# Mean nearest-neighbour distance, band gap and density of states near the Fermi level of crystals that contain silicon

For 11 crystals that contain silicon the mean nearest-neighbour distance, band gap and density of states near the Fermi level were computed with SCAN, using GPAW, and the results are listed below. Unlike the other columns, the mean atomic mass does not depend on the calculations. It is given by the formula.

```
crystal             mean nearest-neighbour distance (Å)  mean atomic mass (u)  band gap (eV)  DOS within 0.2 eV of the Fermi level (states/eV per atom)
CaAl2Si2 (P-3m1)                                 2.6078                    30           0.00                                                      0.093
SrAl2Si2 (P-3m1)                                 2.6527                    40           0.00                                                      0.088
YAl2Si2 (P-3m1)                                  2.5864                    40           0.00                                                      0.305
Si3Ge4Pb (P3m1)                                  2.4349                    73           0.00                                                      0.112
Si3C (P3m1)                                      2.0274                    24           0.00                                                      0.166
SiC (WC type)                                    2.0819                    20           0.00                                                      0.264
Si3Ge4Sn (P3m1)                                  2.4261                    62           0.00                                                      0.059
Si7C (P-43m)                                     2.1301                    26           0.00                                                      0.035
SiPb (zinc blende)                               2.6689                   118           0.00                                                      0.059
Ba3SiGe2Sn3 (R32)                                3.0127                   105           0.00                                                      0.441
SiPb (CsCl type)                                 3.1129                   118           0.00                                                      0.569
```

The mean nearest-neighbour distance and the mean atomic mass broadly move together here. A larger mean nearest-neighbour distance usually means a higher mean atomic mass, though not in every case. The trend does not hold everywhere. CaAl2Si2 has a larger mean nearest-neighbour distance than Si3Ge4Sn (2.6078 Å vs. 2.4261 Å), and still its mean atomic mass (30 u) is lower than that of Si3Ge4Sn (62 u). Si3Ge4Pb and SrAl2Si2 break the pattern as well. Although SrAl2Si2 has the larger mean nearest-neighbour distance (2.6527 Å, compared with 2.4349 Å for Si3Ge4Pb), its mean atomic mass of 40 u is lower than the 73 u of Si3Ge4Pb.